**Crystals that contain phosphorus: elastic constant C44, estimated Vickers hardness and longitudinal speed of sound**

We calculated the elastic constant C44, estimated Vickers hardness and longitudinal speed of sound of 8 crystals that contain phosphorus with PET-MAD-S 1.6, using UPET, and list them in the table.

| crystal | structure | C44 (GPa) | estimated Vickers hardness (GPa) | longitudinal speed of sound (km/s) |
|---|---|---|---|---|
| BP | wurtzite | 133.63 | 24 | 11.320 |
| Al6P5N | P31m | 47.40 | 8 | 8.306 |
| Al4In2PN5 | P3m1 | 43.10 | 9 | 7.179 |
| Al4SbAsP2 | R3m | 34.82 | 6 | 6.008 |
| Al8Sb3As2P3 | P3m1 | 30.64 | 5 | 5.662 |
| Al3In4P7 | R3m | 32.19 | 5 | 5.576 |
| Ga2In2SbP3 | R3m | 29.45 | 5 | 4.572 |
| Ga3In2Sb4P | R3m | 23.58 | 4 | 3.885 |

The longitudinal speed of sound and the elastic constant C44 largely go together: a higher longitudinal speed of sound usually comes with a higher elastic constant C44. Al8Sb3As2P3 and Al3In4P7 provide a counterexample. The longitudinal speed of sound of Al8Sb3As2P3 is higher (5.662 km/s against 5.576 km/s), but the elastic constant C44 of Al8Sb3As2P3 is lower (30.64 GPa against 32.19 GPa). At 133.63 GPa, the elastic constant C44 of BP is the highest in the table. At the other end stands Ga3In2Sb4P, whose elastic constant C44 of 23.58 GPa is the lowest. A mean elastic constant C44 of 29.62 GPa belongs to the 4 crystals that contain antimony, and one of 64.08 GPa to all the others.